In VASP, with r2SCAN, the maximum gap near the Fermi level and maximum atomic spin moment were calculated for 6 barium-doped crystals, and the table reports the results.

| crystal | crystal structure | defect | max. gap near the Fermi level (eV) | max. spin moment of an atom (μB) |
|---|---|---|---|---|
| LaYO3 | P-3m1 | Ba-doped, cell of 30 atoms | 4.056 | 0.15 |
| Y2O3 | P-3m1 | Ba-doped, cell of 45 atoms | 4.628 | 0.12 |
| YClO | P4/nmm | Ba-doped, cell of 24 atoms | 5.414 | 0.12 |
| KNO3 | R3m | Ba-doped, cell of 35 atoms | 3.349 | 0.12 |
| KNiPS4 | P4_2/mnm | Ba-doped, cell of 28 atoms | 0.301 | 0.41 |
| Rb2NaFeF6 | Fm-3m | Ba-doped, cell of 40 atoms | 2.752 | 4.14 |

In general, a larger maximum atomic spin moment goes with a smaller maximum gap near the Fermi level in this table. An exception is Ba-doped LaYO3 against Ba-doped KNO3: Ba-doped LaYO3 has the larger maximum atomic spin moment of the two (0.15 μB against 0.12 μB), yet its maximum gap near the Fermi level of 4.056 eV is larger than that of Ba-doped KNO3 (3.349 eV). Of the entries, 3 contain yttrium, and their mean maximum atomic spin moment is 0.13 μB, compared with 1.56 μB for the remaining crystals.